# Density of states near the Fermi level, work function and surface energy across films with (100) faces, computed values

This report covers 13 films with (100) faces. Their density of states near the Fermi level, work function and surface energy were obtained from r2SCAN calculations carried out with VASP.

| crystal | crystal structure | film | DOS within 0.2 eV of the Fermi level (states/eV per atom) | work function (eV) | surface energy (J/m²) |
|---|---|---|---|---|---|
| Cu2SiTe3(100) | Imm2 | 6.3 Å | 0.82 | 5.24 | 0.31 |
| PtRu3(100) | Imm2 | 6.8 Å | 1.20 | 4.85 | 3.03 |
| Al4CoNiRu2(100) | I4/mmm | 10.4 Å | 0.58 | 4.84 | 2.27 |
| IrRu3(100) | Imm2 | 8.1 Å | 1.44 | 4.55 | 3.63 |
| Ru2Si(100) | Pnma | 7.9 Å | 0.71 | 4.46 | 2.60 |
| ScPd7As2(100) | I4/mmm | 4.0 Å | 0.51 | 4.45 | 1.35 |
| LaPd2Ge2(100) | I4/mmm | 8.7 Å | 0.58 | 4.01 | 1.26 |
| Nb2Mo3(100) | C2/m | 13.0 Å | 0.71 | 4.00 | 3.08 |
| ThCoSi3(100) | I4mm | 10.3 Å | 0.38 | 3.99 | 1.40 |
| LaNi2Ge2(100) | I4/mmm | 8.3 Å | 0.58 | 3.96 | 1.33 |
| HfTiMo2Si4(100) | C2/m | 6.3 Å | 0.60 | 3.93 | 2.26 |
| Ba2CuO3(100) | Immm | 9.4 Å | 0.24 | 2.72 | 1.31 |
| NbO2(100) | C2/m | 6.1 Å | 0.52 | 2.71 | 1.48 |

The density of states near the Fermi level spans the range from 0.24 states/eV per atom for Ba2CuO3(100) to 1.44 states/eV per atom for IrRu3(100). There is a tendency in the table: a larger work function mostly comes with a higher density of states near the Fermi level. Compare ScPd7As2(100) with HfTiMo2Si4(100). Although ScPd7As2(100) has a larger work function (4.45 eV versus 3.93 eV), its density of states near the Fermi level is lower (0.51 states/eV per atom versus 0.60 states/eV per atom). The work function of PtRu3(100) (4.85 eV) is very close to that of Al4CoNiRu2(100) (4.84 eV), while the density of states near the Fermi level is clearly different: 1.20 states/eV per atom for PtRu3(100) and 0.58 states/eV per atom for Al4CoNiRu2(100).